Here 11 point defects in crystals that contain tungsten are set side by side by their distance to the site's neighbours and substitution energy. Every value was computed with PET-OMAD-S+D3(BJ) using UPET.

| crystal | crystal structure | defect | mean distance to neighbours (Å) | substitution energy (eV) |
|---|---|---|---|---|
| W3MoS8 | Imm2 | V-doped, cell of 24 atoms | 2.3256 | −0.4 |
| WMoSe4 | P-6m2 | S-doped, cell of 24 atoms | 2.3946 | −0.7 |
| WSeS | P-6m2 | Mo-doped, cell of 24 atoms | 2.3984 | −0.2 |
| W4SeS7 | P3m1 | P-doped, cell of 48 atoms | 2.4370 | 0.7 |
| WMo3S8 | Pmm2 | Se-doped, cell of 24 atoms | 2.5008 | 0.6 |
| WMoS4 | P-6m2 | Sb-doped, cell of 24 atoms | 2.5273 | 5.5 |
| WMoSeS3 | Pm | Br-doped, cell of 24 atoms | 2.5543 | 0.4 |
| W4Se5S3 | P3m1 | Br-doped, cell of 36 atoms | 2.5821 | 1.3 |
| WS2 | P6_3/mmc | Te-doped, cell of 24 atoms | 2.6826 | 1.7 |
| WMoTe2Se2 | P3m1 | I-doped, cell of 24 atoms | 2.7018 | 1.0 |
| WTeSe | P-6m2 | Bi-doped, cell of 24 atoms | 2.8024 | 1.8 |

- In most cases, the crystals with the larger distance to the site's neighbours are also the ones with the higher substitution energy.
- I-doped WMoTe2Se2 and Sb-doped WMoS4 go against the tendency: I-doped WMoTe2Se2 has the larger distance to the site's neighbours of the two (2.7018 Å against 2.5273 Å), while its substitution energy is lower (1.0 eV against 5.5 eV).
- V-doped W3MoS8 has the smallest distance to the site's neighbours in the table (2.3256 Å), and Bi-doped WTeSe the largest (2.8024 Å).
- Taken as a group, the 8 crystals that contain sulfur reach an average distance to the site's neighbours of 2.5010 Å, whereas the rest average 2.6329 Å.

The defect energies assume neutral defects and atoms that are exchanged with the pure elements.